For 6 films with (110) faces, we calculated the band gap and surface energy with PBE+D3 in CP2K, and the results are gathered in the table below.

| crystal | crystal structure | film | band gap (eV) | surface energy (J/m²) |
|---|---|---|---|---|
| CdO(110) | rock salt | 11.7 Å | 0.000 | 1.48 |
| LuSe(110) | rock salt | 4.0 Å | 0.000 | 1.11 |
| Cd2As2O7(110) | C2/m | 5.6 Å | 1.898 | 0.69 |
| BaTe(110) | rock salt | 5.0 Å | 2.149 | 0.54 |
| GaCuSe2(110) | I-42d | 4.0 Å | 1.675 | 0.51 |
| ZnCl2(110) | I-42d | 5.8 Å | 4.172 | 0.25 |

Crystals with a higher surface energy mostly have a smaller band gap, although this is a tendency rather than a strict rule. Compare Cd2As2O7(110) with GaCuSe2(110). Although the surface energy of Cd2As2O7(110) (0.69 J/m²) is higher than that of GaCuSe2(110) (0.51 J/m²), the band gap of Cd2As2O7(110) (1.898 eV) is larger than that of GaCuSe2(110) (1.675 eV). The highest surface energy in the table belongs to CdO(110) (1.48 J/m²). The lowest surface energy belongs to ZnCl2(110) (0.25 J/m²).